The table below gives the change in volume per atom and distance to the site's neighbours of 11 germanium-doped crystals that contain phosphorus, calculated with r2SCAN in the unnamed plane-wave code.

```
crystal,crystal structure,defect,change in volume (%),mean distance to neighbours (Å)
Ga3As2P,I-4m2,"Ge-doped, cell of 30 atoms",0.130,2.41
Ga5As4P,Imm2,"Ge-doped, cell of 30 atoms",0.073,2.41
Al4As3P,Amm2,"Ge-doped, cell of 64 atoms",0.518,2.45
Al3As2P,P3m1,"Ge-doped, cell of 24 atoms",1.398,2.46
In6As5P,P3m1,"Ge-doped, cell of 48 atoms",-0.197,2.51
Al2In2BiP3,Pm,"Ge-doped, cell of 32 atoms",-1.929,2.51
Al2Ga2As3P,P-4m2,"Ge-doped, +0.5% biaxial strain in the (001) plane, cell of 32 atoms",0.391,2.51
In2PN,P-4m2,"Ge-doped, cell of 32 atoms",0.809,2.56
AlInAsP,R3m,"Ge-doped, +3% biaxial strain in the (0001) plane, cell of 28 atoms",0.423,2.56
In5Sb4P,R3m,"Ge-doped, cell of 30 atoms",-1.492,2.62
Ba3BPO3,P6_3/mmc,"Ge-doped, cell of 48 atoms",0.469,3.49
```

In this table there is no clear relation between distance to the site's neighbours and change in volume per atom. If we split the table, the 7 crystals that contain arsenic average 2.47 Å in distance to the site's neighbours, and the rest average 2.79 Å.